## Calculated minimum direct gap, isotopically pure lattice thermal conductivity at 300 K, lattice parameter a and effective hole mass of crystals of space group P3m1

Listed here are minimum direct gap, isotopically pure lattice thermal conductivity at 300 K, lattice parameter a and effective hole mass for 6 crystals of space group P3m1. They were obtained from calculations with VASP 6.6.1 at the r2SCAN level.

```
crystal      minimum direct gap (eV)  lattice thermal conductivity at 300 K, single isotopes (W/(m K))  a (Å)  hole mass (mₑ)
Al3Ga3AsP5                     1.844                                                             49.15   3.88            0.36
AlGa2As2P                      1.541                                                             38.42   3.96            0.18
Al3Ga3Sb5As                    0.373                                                             24.74   4.28            0.15
AlGa2Sb2P                      0.531                                                             23.08   4.19            0.14
CaMg2AsP                       2.693                                                              6.32   4.29            0.35
Zn2CdTeSe2                     0.299                                                              4.45   4.19            0.22
```

- Crystals with a higher isotopically pure lattice thermal conductivity at 300 K tend to have a smaller lattice parameter a, though not in every case.
- Al3Ga3Sb5As and Zn2CdTeSe2 do not follow this tendency. Al3Ga3Sb5As has the higher isotopically pure lattice thermal conductivity at 300 K (24.74 W/(m K) against 4.45 W/(m K)), but its lattice parameter a (4.28 Å) is larger than that of Zn2CdTeSe2 (4.19 Å).
- In this table the isotopically pure lattice thermal conductivity at 300 K is highest for Al3Ga3AsP5 and lowest for Zn2CdTeSe2, with values of 49.15 W/(m K) and 4.45 W/(m K).